### Crystals of space group Pm: density and mean nearest-neighbour distance

We calculated the density and mean nearest-neighbour distance of 10 crystals of space group Pm. The method was GFN1-xTB, and the program was tblite. The mean atomic mass is not a calculated result. It follows from the formula.

```
crystal       mean atomic mass (u)  density (g/cm³)  mean nearest-neighbour distance (Å)
Ge3SnC4                       48.1            5.996                                 1.79
Al4SbAsP2                     45.8            3.428                                 2.39
AlGa2InAs2P2                  61.6            4.420                                 2.42
Si6GeSn                       45.0            3.213                                 2.43
Al3GaSbAs3                    62.1            4.481                                 2.43
Si5Sn3                        62.1            4.046                                 2.44
SiGe5Sn2                      78.6            5.129                                 2.49
SiGe3Sn4                      90.1            5.335                                 2.50
Ge11Sn5                       87.0            5.389                                 2.51
Ge5Sn3                        89.9            5.489                                 2.55
```

As a rule, the mean nearest-neighbour distance is larger where the mean atomic mass is higher. The rule does not always hold. Compare Ge3SnC4 and Si6GeSn: mean atomic mass 48.1 u and 45.0 u, mean nearest-neighbour distance 1.79 Å and 2.43 Å. Here the crystal with the higher mean atomic mass has the smaller mean nearest-neighbour distance, against the trend. Of all crystals here, Ge5Sn3 has the largest mean nearest-neighbour distance. Its value is 2.55 Å. The smallest mean nearest-neighbour distance belongs to Ge3SnC4, with 1.79 Å.